# Results for crystals of space group Cm: net spin moments per atom

The values of net spin moments per atom shown here for 7 crystals of space group Cm were obtained from calculations with r2SCAN, run in VASP. Before these calculations, all structures were relaxed with PBE+U. The mean atomic mass depends only on the formula of a crystal and is therefore not part of the calculated results.

```
crystal      net moment per atom (μB)  mean atomic mass (u)
Mn5Ni2BiO12                       1.1                 39.65
Mn2CrAsO7                         1.0                 31.71
Co2RhO4                           0.8                 40.68
Sr2VCoO6                          0.4                 38.11
SrLa2Co2O7                        0.4                 49.61
K3Ti7MnO17                        0.1                 27.83
Sr3CaNi2O6                        0.0                 43.03
```

Within this set, there is no evident tendency linking net spin moment per atom with mean atomic mass. Among the 3 crystals that contain strontium, the net spin moment per atom averages 0.3 μB. For the remaining crystals, the average is 0.8 μB.